We report here the effective electron mass and band gap of 8 crystals that contain lead, as calculated at the PBE level in CP2K 2026.2. Prior to these calculations, all structures were relaxed with PBEsol. It should be borne in mind that the mean atomic mass is determined by the formula and not by the calculations.

```
crystal	electron mass (mₑ)	band gap (eV)	mean atomic mass (u)
Pb3O4 (P4_2/mbc)	0.3	1.1	97.9
PbF2 (Pnma)	0.8	4.2	81.7
NbPb2BiO6 (Pmm2)	0.6	1.4	81.2
Zr2Pb3O7 (I4/mmm)	0.4	2.0	76.3
SrSn2PbO6 (I-42m)	0.4	1.4	62.8
BaSrZrPbO6 (Pmmm)	0.3	1.7	61.9
Li2Ta2PbO7 (I4/mmm)	0.5	2.3	57.9
SiGe2PbO8 (Cmm2)	0.2	0.7	42.4
```

Broadly speaking, the effective electron mass follows the band gap: where one is larger, the other is usually larger. This tendency is not without exceptions. Zr2Pb3O7 has a larger band gap than NbPb2BiO6 (2.0 eV against 1.4 eV), yet its effective electron mass is smaller (0.4 mₑ against 0.6 mₑ). At 4.2 eV, the band gap of PbF2 is the largest in the set. The smallest value, 0.7 eV, belongs to SiGe2PbO8.

The band gaps obtained with PBE generally underestimate those found by experiment.